For 12 crystals that contain indium, we calculated the mean nearest-neighbour distance, density and formation energy with LDA, using SIESTA 5.4.2. The results are collected in the following table. No calculation is involved in the mean atomic mass. It is fixed by the formula.

```json
[
  {"crystal": "AlIn2Sb3", "structure": "C222_1", "mean atomic mass (u)": 103.65, "mean nearest-neighbour distance (Å)": 2.70, "density (g/cm³)": 5.4, "formation energy (eV/atom)": -0.11},
  {"crystal": "GaIn2As3", "structure": "I-4m2", "mean atomic mass (u)": 87.35, "mean nearest-neighbour distance (Å)": 2.55, "density (g/cm³)": 5.6, "formation energy (eV/atom)": -0.24},
  {"crystal": "AlIn5Sb4As2", "structure": "Cm", "mean atomic mass (u)": 103.16, "mean nearest-neighbour distance (Å)": 2.64, "density (g/cm³)": 5.6, "formation energy (eV/atom)": -0.14},
  {"crystal": "In2SbAs", "structure": "P3m1", "mean atomic mass (u)": 106.58, "mean nearest-neighbour distance (Å)": 2.68, "density (g/cm³)": 5.7, "formation energy (eV/atom)": -0.13},
  {"crystal": "ZnInSbTe", "structure": "R3m", "mean atomic mass (u)": 107.39, "mean nearest-neighbour distance (Å)": 2.66, "density (g/cm³)": 5.7, "formation energy (eV/atom)": -0.14},
  {"crystal": "YSc3In2N6", "structure": "C2/m", "mean atomic mass (u)": 44.79, "mean nearest-neighbour distance (Å)": 2.25, "density (g/cm³)": 6.2, "formation energy (eV/atom)": -1.66},
  {"crystal": "AlIn4N5", "structure": "R3m", "mean atomic mass (u)": 55.63, "mean nearest-neighbour distance (Å)": 2.06, "density (g/cm³)": 6.5, "formation energy (eV/atom)": -0.57},
  {"crystal": "AlInO3", "structure": "R-3c", "mean atomic mass (u)": 37.96, "mean nearest-neighbour distance (Å)": 1.93, "density (g/cm³)": 6.5, "formation energy (eV/atom)": -2.68},
  {"crystal": "InSbTe3", "structure": "R3m", "mean atomic mass (u)": 123.88, "mean nearest-neighbour distance (Å)": 2.98, "density (g/cm³)": 6.8, "formation energy (eV/atom)": -0.20},
  {"crystal": "Ti2InN", "structure": "P6_3/mmc", "mean atomic mass (u)": 56.14, "mean nearest-neighbour distance (Å)": 2.28, "density (g/cm³)": 6.8, "formation energy (eV/atom)": -1.48},
  {"crystal": "InSb", "structure": "I-4m2", "mean atomic mass (u)": 118.29, "mean nearest-neighbour distance (Å)": 3.00, "density (g/cm³)": 7.4, "formation energy (eV/atom)": -0.03},
  {"crystal": "In2CuAu", "structure": "P-3m1", "mean atomic mass (u)": 122.54, "mean nearest-neighbour distance (Å)": 2.63, "density (g/cm³)": 10.5, "formation energy (eV/atom)": -0.08}
]
```

Crystals with a larger mean nearest-neighbour distance mostly have a higher formation energy as well. This does not hold for InSbTe3 and In2CuAu. The mean nearest-neighbour distance of InSbTe3 is larger (2.98 Å against 2.63 Å), but its formation energy of -0.20 eV/atom is lower than the -0.08 eV/atom of In2CuAu. The formation energy is highest for InSb (-0.03 eV/atom) and lowest for AlInO3 (-2.68 eV/atom). The 6 crystals that contain antimony have a mean formation energy of -0.12 eV/atom, while the others average -1.12 eV/atom. As a rule, LDA underestimates volumes slightly, and the densities end up slightly above measured values. Not all of these crystals may be possible to make, and calculations of this kind can't tell us which. Some exist only on paper.